Below are 8 films that contain lithium. For each one, the table shows the ionisation energy, band gap and electron affinity that come out of our PBE+D3(BJ) calculations in GPAW. We don't relax the structures in these runs. That step uses PBEsol, a different method, and happens first.

```
crystal,crystal structure,film,ionisation energy (eV),band gap (eV),electron affinity (eV)
LiSbS2(001),C2/c,5.5 Å,4.63,0.7,3.92
LiSbTe2(11-20),R-3m,4.3 Å,4.38,1.2,3.16
LiInTe2(11-20),P3m1,6.8 Å,5.41,1.3,4.14
LiGaS2(10-10),P-3m1,18.3 Å,6.25,1.4,4.82
Li3AlGa2O6(010),C2/m,13.0 Å,5.68,2.8,2.92
Na4Li2S3(111),–,"11 Å, Li at the surface",5.15,2.8,2.36
Li2HCl(10-10),R-3m,4.8 Å,5.41,3.9,1.53
LiF(001),rock salt,4.0 Å,7.65,6.8,0.88
```

The table shows a clear tendency. Crystals whose electron affinity is larger mostly have a band gap that is smaller. Not every pair follows it. LiGaS2(10-10) has an electron affinity of 4.82 eV and LiSbS2(001) one of 3.92 eV, but the band gap of LiGaS2(10-10) is 1.4 eV, which is larger than the 0.7 eV of LiSbS2(001). Of all these crystals, LiSbS2(001) shows the smallest band gap at 0.7 eV, while LiF(001) reaches 6.8 eV, the largest band gap here.